Computed values: effective hole mass and volume per atom of crystals that contain hafnium

Below are the effective hole mass and volume per atom of 9 crystals that contain hafnium. We calculated them with r2SCAN, using VASP.

\begin{tabular}{lrrr}
\hline
crystal & structure & hole mass (mₑ) & volume per atom (Å³) \\
\hline
HfSi2GeO8 & P1 & 3.20 & 9.93 \\
HfTi2SnO8 & Imm2 & 1.89 & 11.39 \\
Ca3HfTi2O9 & P-3m1 & 1.29 & 12.19 \\
HfCdMoO6 & P312 & 1.17 & 12.76 \\
HfSi3PbO9 & P-6c2 & 1.15 & 13.65 \\
HfPbO3 & Amm2 & 0.59 & 14.18 \\
HfMnIrGe & F-43m & 0.28 & 14.58 \\
HfTiSe4 & Pc & 0.33 & 21.67 \\
Zr2HfTiS6O2 & C2 & 0.81 & 22.04 \\
\hline
\end{tabular}

Compare the volume per atom with the effective hole mass. In most cases the crystal whose volume per atom is larger has the smaller effective hole mass. Zr2HfTiS6O2 and HfMnIrGe break the pattern. With 22.04 Å³ against 14.58 Å³, Zr2HfTiS6O2 has the larger volume per atom. Its effective hole mass of 0.81 mₑ is larger than the 0.28 mₑ of HfMnIrGe.